Mean nearest-neighbour distance and density for crystals that contain palladium: calculated values

We computed mean nearest-neighbour distance and density with EAM in LAMMPS 22 Jul 2025 for 10 crystals that contain palladium, and the table gives the results. Unlike the other columns, the mean atomic mass needs no calculation, since the formula fixes it.

| crystal | mean nearest-neighbour distance (Å) | density (g/cm³) | mean atomic mass (u) |
|---|---|---|---|
| FeCo2Pd (Pmm2) | 2.55 | 9.5 | 70.03 |
| Ni5Pd2 (Immm) | 2.52 | 9.8 | 72.33 |
| Ni3Pd2 (R-3m) | 2.58 | 10.1 | 77.78 |
| Fe2Pd3 (R-3m) | 2.62 | 10.4 | 86.19 |
| CoPd (CsCl type) | 2.57 | 10.5 | 82.68 |
| AgPd (P3m1) | 2.77 | 11.2 | 107.15 |
| AgPd (Pm) | 2.76 | 11.3 | 107.15 |
| Ni6PdPt (Pmm2) | 2.50 | 11.6 | 81.71 |
| Ta2Ni5Pd5 (Pmmm) | 2.64 | 11.9 | 98.96 |
| AuPd (P-3m1) | 2.74 | 15.6 | 151.69 |

There is a clear tendency in the table for a larger mean nearest-neighbour distance to come with a higher mean atomic mass. Look at FeCo2Pd and Ni6PdPt to see that the rule is not strict: FeCo2Pd has a larger mean nearest-neighbour distance (2.55 Å against 2.50 Å), but a lower mean atomic mass (70.03 u against 81.71 u).